**Values of band gap, effective electron mass and effective hole mass for crystals that contain selenium**

Calculations with r2SCAN, performed in VASP, provide the band gap, effective electron mass and effective hole mass of the 8 crystals that contain selenium shown below. The calculations start from structures previously relaxed with r2SCAN+rVV10. The chemical formula fixes the mean atomic mass, so this quantity requires no calculation.

| crystal | structure | mean atomic mass (u) | band gap (eV) | electron mass (mₑ) | hole mass (mₑ) |
|---|---|---|---|---|---|
| Ge2Sb2Se5 | P-3m1 | 87.1 | 0.339 | 0.164 | 0.19 |
| GeBi3SbSe7 | P3m1 | 114.5 | 0.531 | 0.177 | 0.27 |
| Ga3AsSeS2 | Cm | 61.0 | 0.343 | 0.368 | 0.41 |
| MgSnSe2 | P4/nmm | 75.2 | 0.492 | 0.499 | 0.86 |
| Ge5Sn3Se8 | P1 | 84.4 | 0.976 | 0.237 | 0.40 |
| Ge4TeSeSO | Pm | 68.1 | 0.614 | 0.771 | 0.43 |
| GeBiSb3Se7 | P3m1 | 100.0 | 0.343 | 0.155 | 0.22 |
| WSe2 | P6_3/mmc | 113.9 | 1.144 | 0.506 | 0.84 |

Values of the effective electron mass extend from 0.771 mₑ in the case of Ge4TeSeSO to 0.155 mₑ in the case of GeBiSb3Se7. In most cases, a crystal with a larger effective electron mass than another also has the larger effective hole mass of the two.

Against this tendency, the effective hole mass of Ge4TeSeSO is smaller than that of MgSnSe2, 0.43 mₑ as opposed to 0.86 mₑ, even though Ge4TeSeSO has the larger effective electron mass of the two (0.771 mₑ as opposed to 0.499 mₑ). Separating the 3 crystals that contain antimony from the rest gives mean effective electron mass values of 0.165 mₑ and 0.476 mₑ respectively.